The table lists the calculated density of states near the Fermi level, band gap, work function and mean nearest-neighbour distance of 13 films that contain mercury. All values were obtained with PBEsol in VASP.

| crystal | crystal structure | film | DOS within 0.2 eV of the Fermi level (states/eV per atom) | band gap (eV) | work function (eV) | mean nearest-neighbour distance (Å) |
|---|---|---|---|---|---|---|
| LiZn2HgP2(110) | – | 8 Å, Hg at the surface | 0.365 | 0.00 | 4.9 | 2.4666 |
| Y3CdHg2Pt3(110) | – | 8 Å, Hg at the surface | 0.634 | 0.00 | 3.9 | 2.8310 |
| HgTe(100) | I-4m2 | 14.7 Å | 0.364 | 0.00 | 4.6 | 2.9822 |
| KHg2(110) | Imma | 4.3 Å | 0.574 | 0.00 | 2.7 | 3.1578 |
| Mg2Hg(100) | Pnma | 9.2 Å | 0.354 | 0.00 | 3.6 | 2.8826 |
| Ti2HgSn(110) | Pmmm | 9.7 Å | 1.028 | 0.00 | 4.3 | 2.8633 |
| RbHg2(100) | Imma | 8.0 Å | 0.523 | 0.00 | 2.8 | 3.2365 |
| HgPt3(111) | Cu3Au type | 4.6 Å | 1.297 | 0.00 | 5.3 | 2.7313 |
| Ag2Au3Hg(11-20) | – | 9 Å, Hg at the surface | 0.316 | 0.00 | 4.6 | 2.8115 |
| La3Ga4Hg2(11-20) | – | 8 Å, Ga at the surface | 0.855 | 0.00 | 3.8 | 2.9983 |
| Ca2CdHg(110) | – | 10 Å, Cd at the surface | 0.767 | 0.00 | 3.3 | 3.1736 |
| TaHgS2(11-20) | R-3m | 6.6 Å | 0.412 | 0.00 | 5.0 | 2.4633 |
| Ti6Zn2HgSn3(110) | – | 7 Å, Zn at the surface | 0.972 | 0.00 | 4.2 | 2.7831 |

The mean nearest-neighbour distance ranges from 2.4633 Å for TaHgS2(11-20) to 3.2365 Å for RbHg2(100). The work functions and mean nearest-neighbour distances in the table are broadly anticorrelated: crystals with a larger work function mostly show a smaller mean nearest-neighbour distance. An exception to this trend is HgTe(100): its work function is larger than that of Y3CdHg2Pt3(110) (4.6 eV vs 3.9 eV), yet its mean nearest-neighbour distance is larger (2.9822 Å vs 2.8310 Å).